## Calculated band gap, electron affinity and ionisation energy of films with (010) faces

The table lists the band gap, electron affinity and ionisation energy of 8 films with (010) faces, all calculated with rSCAN in GPAW 26.7.0. Structural relaxation had been done beforehand with PBEsol.

<table>
<tr><th>crystal</th><th>crystal structure</th><th>film</th><th>band gap (eV)</th><th>electron affinity (eV)</th><th>ionisation energy (eV)</th></tr>
<tr><td>BaCl2(010)</td><td>Pnma</td><td>4.7 Å</td><td>6.27</td><td>2.0</td><td>8.24</td></tr>
<tr><td>GaInN2(010)</td><td>–</td><td>12 Å, In at the surface</td><td>0.84</td><td>4.5</td><td>5.36</td></tr>
<tr><td>Al4AsP3(010)</td><td>Cm</td><td>5.9 Å</td><td>0.55</td><td>5.2</td><td>5.78</td></tr>
<tr><td>GaInS3(010)</td><td>Cc</td><td>10.0 Å</td><td>0.79</td><td>5.0</td><td>5.83</td></tr>
<tr><td>ScGa2InN4(010)</td><td>–</td><td>12 Å, Sc at the surface</td><td>1.29</td><td>2.4</td><td>3.69</td></tr>
<tr><td>AlGa3SbAs3(010)</td><td>Cm</td><td>8.2 Å</td><td>1.15</td><td>4.1</td><td>5.24</td></tr>
<tr><td>CuAsS(010)</td><td>Pnma</td><td>5.6 Å</td><td>1.08</td><td>4.1</td><td>5.13</td></tr>
<tr><td>YGa2InN4(010)</td><td>–</td><td>12 Å, Y at the surface</td><td>0.93</td><td>2.2</td><td>3.13</td></tr>
</table>

Where the band gap was larger, the electron affinity was usually smaller. One counterexample was AlGa3SbAs3(010), whose band gap of 1.15 eV was larger than that of YGa2InN4(010), at 0.93 eV. Its electron affinity, 4.1 eV, was nevertheless larger than the 2.2 eV found for YGa2InN4(010).